## Calculated density and mean nearest-neighbour distance of crystals of space group F-43m that contain chlorine

For 13 crystals of space group F-43m that contain chlorine we ran PET-OMat-S calculations in UPET. The table shows the resulting density and mean nearest-neighbour distance. The mean atomic mass column is not computed by the method. It is fixed by the formula of each crystal.

\begin{tabular}{lrrr}
\hline
crystal & density (g/cm³) & mean atomic mass (u) & mean nearest-neighbour distance (Å) \\
\hline
RbKNaInCl6 & 2.7 & 47.5 & 2.801 \\
CsRbPtCl6 & 3.7 & 69.6 & 2.648 \\
CsClO4 & 2.9 & 38.7 & 1.791 \\
CsRbInAgCl6 & 3.6 & 65.4 & 2.819 \\
KClO4 & 2.1 & 23.1 & 1.756 \\
CsRbAl2Cl6 & 2.7 & 48.5 & 2.693 \\
CsKLiLaCl6 & 2.8 & 53.1 & 2.860 \\
CsRbIn2Cl6 & 3.2 & 66.1 & 2.881 \\
CsRbTl2Cl6 & 3.9 & 84.0 & 2.946 \\
CsKAgSbCl6 & 3.3 & 61.4 & 2.900 \\
CsKTaCl6 & 3.3 & 62.9 & 2.704 \\
RbClO4 & 2.6 & 30.8 & 1.770 \\
RbKInCuCl6 & 3.2 & 51.6 & 2.742 \\
\hline
\end{tabular}

If you compare pairs of crystals, the one with the higher mean atomic mass mostly also has the larger mean nearest-neighbour distance. Compare CsRbPtCl6 with CsKLiLaCl6: CsRbPtCl6 has a higher mean atomic mass (69.6 u versus 53.1 u), and still its mean nearest-neighbour distance of 2.648 Å is smaller than the 2.860 Å of CsKLiLaCl6. Replacing one element by the next heavier member of its group raises the mean nearest-neighbour distance at each step: KClO4 1.756 Å, RbClO4 1.770 Å, CsClO4 1.791 Å.